## Survey of mean nearest-neighbour distance and Debye temperature in crystals with the cubic perovskite structure

Calculations with SevenNet-0+D3(BJ) in SevenNet gave the mean nearest-neighbour distance and Debye temperature of the 10 crystals with the cubic perovskite structure shown below.

| crystal | mean nearest-neighbour distance (Å) | elastic Debye temperature (K) |
|---|---|---|
| YAlO3 | 2.00 | 707 |
| BaLiH3 | 2.14 | 402 |
| KTaO3 | 2.17 | 578 |
| BaLiF3 | 2.18 | 385 |
| BaSnO3 | 2.25 | 472 |
| BaLiCl3 | 2.63 | 266 |
| BaHfS3 | 2.69 | 285 |
| CsSnI3 | 3.33 | 119 |
| CsPbI3 | 3.41 | 97 |
| CsSrI3 | 3.45 | 100 |

The largest mean nearest-neighbour distance in the table belongs to CsSrI3 (3.45 Å), the smallest to YAlO3 (2.00 Å). The Debye temperature and the mean nearest-neighbour distance broadly move in opposite directions across the table. KTaO3 and BaLiH3 depart from this. KTaO3 has the higher Debye temperature (578 K against 402 K), yet its mean nearest-neighbour distance is larger (2.17 Å against 2.14 Å).